### Elastic constant C12, minimum optical phonon frequency and volume per atom across crystals that contain gold

The numbers in this table are calculated, not measured: elastic constant C12, minimum optical phonon frequency and volume per atom for 11 crystals that contain gold, from SevenNet-l3i5 runs in SevenNet 0.13.0. The mean atomic mass is not a calculated result. It follows directly from the formula.

| crystal | C12 (GPa) | min. optical phonon at Γ (cm⁻¹) | volume per atom (Å³) | mean atomic mass (u) |
|---|---|---|---|---|
| InCoAu2Sb (P3m1) | 128.2 | 31.3 | 21.15 | 137.89 |
| InAg3Au (R3m) | 77.2 | 23.0 | 19.22 | 127.08 |
| InCoAu (P6_3/mmc) | 138.2 | -55.3 | 16.55 | 123.57 |
| AlCuAu2 (I-4m2) | 157.0 | 53.1 | 15.80 | 121.12 |
| Co5Au4Sn3 (P3m1) | 208.3 | 14.9 | 16.45 | 119.89 |
| Al2Cd4AuIr (R3m) | 105.7 | 29.7 | 20.46 | 111.60 |
| Zn2AuPtGe2 (R-3m) | 77.8 | 23.7 | 18.77 | 111.34 |
| Cu2AuSn (P-6m2) | 105.2 | 75.3 | 18.16 | 110.69 |
| Cu2AuSn (F-43m) | 113.4 | 65.1 | 16.53 | 110.69 |
| GaNiCuAu (F-43m) | 160.8 | 113.0 | 13.90 | 97.23 |
| Ga2CuAuSe4 (I-4) | 49.6 | 17.6 | 24.11 | 89.48 |

Roughly speaking, elastic constant C12 runs against volume per atom: a larger volume per atom mostly goes with a lower elastic constant C12. Not every pair follows it. For InCoAu2Sb the volume per atom is 21.15 Å³ and for Zn2AuPtGe2 it is 18.77 Å³, but the elastic constant C12 of InCoAu2Sb (128.2 GPa) is higher than that of Zn2AuPtGe2 (77.8 GPa). The elastic constant C12 runs from 49.6 GPa for Ga2CuAuSe4 up to 208.3 GPa for Co5Au4Sn3. Among the crystals, 3 contain cobalt. Their mean elastic constant C12 is 158.2 GPa, against 105.8 GPa for the remaining ones. InCoAu and Co5Au4Sn3 have nearly the same volume per atom (16.55 Å³ and 16.45 Å³) but clearly different elastic constants C12: 138.2 GPa and 208.3 GPa.

In the phonon table below, any negative frequency is an imaginary frequency. Where one shows up, the structure isn't stable as it is.